### Films with (111) faces: density of states near the Fermi level and mean nearest-neighbour distance

The density of states near the Fermi level and mean nearest-neighbour distance of 13 films with (111) faces were calculated with PBE in VASP 6.6.1 and are tabulated below.

```
crystal,crystal structure,film,DOS within 0.2 eV of the Fermi level (states/eV per atom),mean nearest-neighbour distance (Å)
ScPt3(111),–,"9 Å, Sc at the surface",1.0,2.7837
Au(111),fcc,7.2 Å,0.3,2.9391
Co(111),fcc,4.1 Å,0.8,2.3915
K(111),bcc,7.6 Å,0.8,4.4417
Fe(111),bcc,9.8 Å,1.1,2.3951
AuBi2(111),–,"8 Å, Bi at the surface",0.5,3.0367
Pd(111),fcc,9.1 Å,2.3,2.7804
Ti(111),–,"14 Å, Ti at the surface",1.9,2.8160
Ni3Sb2As4(111),–,"10 Å, Sb at the surface",0.6,2.5411
Ge2Sn(111),–,"8 Å, Ge at the surface",0.4,2.9852
FePd3(111),Cu3Au type,11.2 Å,1.0,2.6707
Cu(111),–,"10 Å, Cu at the surface",0.3,2.5583
Ru(111),fcc,6.6 Å,1.0,2.6275
```

Of the crystals listed, K(111) has the largest mean nearest-neighbour distance (4.4417 Å) and Co(111) the smallest mean nearest-neighbour distance (2.3915 Å). Mean nearest-neighbour distance and density of states near the Fermi level are not clearly related in these crystals. The mean nearest-neighbour distance of ScPt3(111) (2.7837 Å) is close to that of Pd(111) (2.7804 Å), while the density of states near the Fermi level is 1.0 states/eV per atom and 2.3 states/eV per atom respectively.